Substitution energy and gap between filled and empty levels of molybdenum-doped crystals that contain sulfur

We used VASP with PBE+D3(BJ) to calculate the substitution energy and gap between filled and empty levels of 6 molybdenum-doped crystals that contain sulfur. The table shows the values.

```
crystal,crystal structure,defect,substitution energy (eV),gap between filled and empty levels (eV)
WS2,R3m,"Mo-doped, cell of 48 atoms",-0.202,0.9
W4TeS7,P3m1,"Mo-doped, cell of 36 atoms",-0.202,0.4
WSeS,P-6m2,"Mo-doped, cell of 24 atoms",-0.205,0.8
W4Te3S5,P3m1,"Mo-doped, cell of 36 atoms",-0.221,0.0
W3SeS5,Cm,"Mo-doped, cell of 27 atoms",-0.238,0.9
W4Se7S,P3m1,"Mo-doped, cell of 36 atoms",-0.302,0.7
```

The gap between filled and empty levels shows no clear trend with the substitution energy. With almost equal substitution energies (-0.202 eV and -0.205 eV), Mo-doped W4TeS7 and Mo-doped WSeS still differ in gap between filled and empty levels: 0.4 eV against 0.8 eV. For the 3 crystals that contain selenium, the mean gap between filled and empty levels is 0.8 eV, against 0.4 eV for the rest. We consider neutral defects only. The energies assume that atoms are exchanged with the pure elements.